Calculated values of volume per atom and density for 13 crystals that contain niobium follow. Method: LDA. Program: VASP. Unlike the other columns, the mean atomic mass follows directly from the formula.

<table>
<tr><th>crystal</th><th>structure</th><th>volume per atom (Å³)</th><th>mean atomic mass (u)</th><th>density (g/cm³)</th></tr>
<tr><td>TaNbW2S8</td><td>P-6m2</td><td>17.75</td><td>74.83</td><td>7.0</td></tr>
<tr><td>TaNbAlMo3</td><td>Cmm2</td><td>15.65</td><td>98.11</td><td>10.4</td></tr>
<tr><td>Nb3Al2Mo3</td><td>Pmm2</td><td>15.62</td><td>77.57</td><td>8.2</td></tr>
<tr><td>TiNbGa2</td><td>Pmmm</td><td>15.12</td><td>70.05</td><td>7.7</td></tr>
<tr><td>NbPtSi2</td><td>P4/mmm</td><td>14.20</td><td>86.04</td><td>10.1</td></tr>
<tr><td>NbAl2Ni</td><td>I-4m2</td><td>14.15</td><td>51.39</td><td>6.0</td></tr>
<tr><td>NbWSi4</td><td>C2/m</td><td>13.75</td><td>64.85</td><td>7.8</td></tr>
<tr><td>Sr4Ti2NbSnO12</td><td>I4/mmm</td><td>12.25</td><td>42.49</td><td>5.8</td></tr>
<tr><td>TiNbC2</td><td>P6_3mc</td><td>12.15</td><td>41.20</td><td>5.6</td></tr>
<tr><td>Li2TaNbO6</td><td>P4/mmm</td><td>11.92</td><td>38.37</td><td>5.3</td></tr>
<tr><td>ZrTaNb2N4</td><td>P3m1</td><td>10.57</td><td>64.25</td><td>10.1</td></tr>
<tr><td>TaNb5N6</td><td>C2/m</td><td>10.47</td><td>60.79</td><td>9.6</td></tr>
<tr><td>NbVO4</td><td>P-4m2</td><td>9.51</td><td>34.64</td><td>6.1</td></tr>
</table>

Of all entries, TaNbW2S8 shows the largest volume per atom (17.75 Å³) and NbVO4 the smallest volume per atom (9.51 Å³). A larger volume per atom mostly goes with a higher mean atomic mass in this table. Sr4Ti2NbSnO12 runs against this: its volume per atom is larger than that of ZrTaNb2N4 (12.25 Å³ against 10.57 Å³), yet its mean atomic mass is lower (42.49 u against 64.25 u). Averaged over the 3 crystals that contain oxygen, the volume per atom is 11.23 Å³. Averaged over the others, it is 13.94 Å³. NbPtSi2 (14.20 Å³) and NbAl2Ni (14.15 Å³) match in volume per atom. Their mean atomic mass differs: 86.04 u for NbPtSi2, 51.39 u for NbAl2Ni. Not all crystals here are known to be makeable. Some exist only as calculated structures.